### Maximum gap near the Fermi level, distance to the site's neighbours and change in volume per atom of point defects in crystals that contain silicon

We calculated the maximum gap near the Fermi level, distance to the site's neighbours and change in volume per atom of 13 point defects in crystals that contain silicon with r2SCAN, running the calculations in VASP. The table gathers the results.

| crystal | crystal structure | defect | max. gap near the Fermi level (eV) | mean distance to neighbours (Å) | change in volume (%) |
|---|---|---|---|---|---|
| AlAgSiO4 | I-4 | Ga-doped, cell of 35 atoms | 2.6 | 1.8311 | 0.1 |
| SiC | R3m | 14.3% In | 0.5 | 2.1744 | 7.1 |
| Si4SnC5 | P3m1 | 8.33% Ga | 1.7 | 2.0416 | 1.0 |
| Si9Ge | R3m | Bi-doped, cell of 40 atoms | 0.4 | 2.6199 | 1.5 |
| KAlSiO4 | P6_3 | In-doped, cell of 42 atoms | 4.6 | 2.0110 | 4.8 |
| Sc2Si2O7 | C2/m | Lu-doped, cell of 33 atoms | 5.0 | 2.2384 | 1.2 |
| Si | diamond | F-doped, cell of 32 atoms | 0.3 | 2.5291 | −1.0 |
| Si2GeSnO8 | P1 | Al-doped, cell of 24 atoms | 3.5 | 1.7382 | 3.0 |
| SiGe | zinc blende | Al-doped, cell of 32 atoms | 0.7 | 2.4476 | 0.6 |
| SiGe2 | P3m1 | 4.17% Sb | 0.3 | 2.5939 | 1.7 |
| ZnSiAs2 | I-42d | 12.5% Ga | 1.5 | 2.4352 | 0.5 |
| SiO2 | P4_2/mnm | F-doped, cell of 24 atoms | 5.0 | 1.9809 | 4.5 |
| Al2SiO5 | P-1 | Pb-doped, cell of 32 atoms | 3.3 | 2.2422 | 8.5 |

The largest distance to the site's neighbours belongs to Bi-doped Si9Ge (2.6199 Å), the smallest to Al-doped Si2GeSnO8 (1.7382 Å). In this table, distance to the site's neighbours and maximum gap near the Fermi level tend to pull against each other, with a larger distance to the site's neighbours in most cases pairing with a smaller maximum gap near the Fermi level.

Lu-doped Sc2Si2O7 and Ga-doped AlAgSiO4 run against this tendency. Lu-doped Sc2Si2O7 has the larger distance to the site's neighbours of the two (2.2384 Å and 1.8311 Å), while its maximum gap near the Fermi level is larger (5.0 eV and 2.6 eV). A close match in distance to the site's neighbours does not mean a close match in maximum gap near the Fermi level. With 2.0416 Å and 2.0110 Å, Si4SnC5 with 8.33% Ga and In-doped KAlSiO4 are nearly equal in distance to the site's neighbours, yet their maximum gap near the Fermi level is 1.7 eV and 4.6 eV. If we take only the crystals that contain oxygen, there are 6 of them, and their mean distance to the site's neighbours is 2.0070 Å. The remaining ones come to 2.4060 Å.